What follows is a table of density of states near the Fermi level, mean nearest-neighbour distance and density for 8 crystals that contain zirconium, computed with CP2K 2026.2 at the PBE level. The column with the mean atomic mass is taken from the formula of each crystal rather than from the calculations. Whether every crystal in this set can be made is not something these calculations reveal, and some of the structures exist only on paper.

```
crystal            DOS within 0.2 eV of the Fermi level (states/eV per atom)  mean atomic mass (u)  mean nearest-neighbour distance (Å)  density (g/cm³)
CaZrSi2Sn2 (Imm2)                                                      0.505                 70.82                               2.7612              4.9
ZrTiGe2 (P-6m2)                                                        0.227                 71.09                               2.6557              6.1
ZrHfCN (R3m)                                                           0.244                 73.93                               2.2901             10.0
ZrHfN2 (C2/m)                                                          0.253                 74.43                               2.2704             10.4
ZrMoSe5 (I4mm)                                                         0.643                 83.15                               2.4337              3.3
ZrHfAsC (P4/mmm)                                                       0.323                 89.16                               2.5541              8.9
Zr3Nb3SnSb (R3)                                                        1.346                 99.11                               2.8221              7.9
ZrTa2 (I4/mmm)                                                         1.267                151.04                               2.8723             12.7
```

The density of states near the Fermi level ranges from 0.227 states/eV per atom for ZrTiGe2 up to 1.346 states/eV per atom for Zr3Nb3SnSb. Across the table, crystals with a higher density of states near the Fermi level tend to have a higher mean atomic mass as well, although the trend is not strict. An example that runs the other way is CaZrSi2Sn2, whose density of states near the Fermi level of 0.505 states/eV per atom is higher than the 0.244 states/eV per atom of ZrHfCN, while its mean atomic mass, 70.82 u, is lower than the 73.93 u found for ZrHfCN. The mean density of states near the Fermi level is 0.273 states/eV per atom among the 3 crystals that contain hafnium and 0.798 states/eV per atom among the rest.